Crystals of four elements: mean nearest-neighbour distance and density

For 7 crystals of four elements, the mean nearest-neighbour distance and density given below were calculated at the PET-MAD-S 1.6 level using UPET. Mean atomic mass is included as a quantity fixed by the formula, independent of the calculations.

```
crystal     structure  mean atomic mass (u)  mean nearest-neighbour distance (Å)  density (g/cm³)
SiGeN2O            Cm                  28.9                               1.7048            3.774
AlGaAg6F12       R-3m                  48.6                               2.0299            5.804
VCdBiO6           P-1                  52.0                               1.8877            6.519
TiWPC           P-6m2                  68.7                               2.2408            9.189
LaYBr3Cl3         P-6                  71.7                               2.9461            4.346
ScTaInC          P3m1                  88.2                               2.4232            8.768
CdHgTeS           R3m                 118.2                               2.6371            6.471
```

A larger mean nearest-neighbour distance is, for the most part, accompanied by a higher mean atomic mass. AlGaAg6F12 and VCdBiO6 run against this tendency. The mean nearest-neighbour distance of AlGaAg6F12 is larger (2.0299 Å against 1.8877 Å), yet its mean atomic mass is lower (48.6 u against 52.0 u).